This table holds the maximum atomic spin moment and band gap on the k-point mesh of 6 crystals that contain barium, calculated with PBE+U in VASP. Gaps under 0.1 eV are given as zero. Mean atomic mass is taken from the formula and is not an output of the runs.

\begin{tabular}{lrrrr}
\hline
crystal & structure & max. spin moment of an atom (μB) & mean atomic mass (u) & gap on the k-point mesh (eV) \\
\hline
Ba5EuSi2Ge6 & Cmmm & 6.75 & 95 & 0.0 \\
BaLuCr2O6 & P1 & 2.88 & 51 & 0.6 \\
BaCa3Mn4F16 & Cm & 4.67 & 33 & 3.4 \\
Ba3NiOs2O9 & P6\_3/mmc & 1.82 & 66 & 0.3 \\
Ba3MnIr2O9 & P6\_3/mmc & 4.52 & 66 & 0.0 \\
Ba2Cr2O5 & Pbam & 2.89 & 51 & 1.0 \\
\hline
\end{tabular}

Sorting by mean atomic mass roughly reverses the order by band gap on the k-point mesh, since higher mean atomic masses tend to come with smaller band gaps on the k-point mesh.